# Point defects in crystals that contain oxygen and their calculated outward shift of the neighbours, defect formation energy and maximum shift of a host atom

Calculated values of the outward shift of the neighbours, defect formation energy and maximum shift of a host atom for 6 point defects in crystals that contain oxygen are summarized below. The calculations used MACE-MPA-0 as implemented in MACE 0.3.16.

| crystal | crystal structure | defect | mean outward shift of neighbours (Å) | defect formation energy (eV) | max. shift of a host atom (Å) |
|---|---|---|---|---|---|
| SiGe2SnO8 | P1 | Si-on-Ge antisite (site 1 of 2), cell of 36 atoms | −0.1 | −3.4 | 0.19 |
| YScTa2O8 | P2 | O vacancy (next to 2 Ta and 1 Y), cell of 23 atoms | 0.0 | 6.3 | 0.09 |
| In2SiGeO7 | Cm | O vacancy (site 4 of 5), cell of 32 atoms | 0.0 | 5.2 | 0.22 |
| ZrO2 | C2/m | O vacancy (site 4 of 4), cell of 35 atoms | 0.1 | 6.1 | 0.13 |
| Mg2TiSiO6 | R3 | Mg-on-Ti antisite, cell of 40 atoms | 0.1 | 5.3 | 0.15 |
| ZrHf3O8 | P-4m2 | O vacancy (site 2 of 4), cell of 47 atoms | 0.1 | 4.4 | 0.17 |

The largest maximum shift of a host atom in the table belongs to the O vacancy in In2SiGeO7 (0.22 Å), and the smallest to the O vacancy in YScTa2O8 (0.09 Å). As a rule, though not without exceptions, the crystals with the larger maximum shifts of a host atom show the lower defect formation energies. The O vacancy in In2SiGeO7 runs against this trend. Its maximum shift of a host atom is larger than that of the Si-on-Ge antisite in SiGe2SnO8 (0.22 Å against 0.19 Å), yet its defect formation energy is higher (5.2 eV against −3.4 eV). The defects are neutral, and their energies are given for atoms exchanged with the pure elements.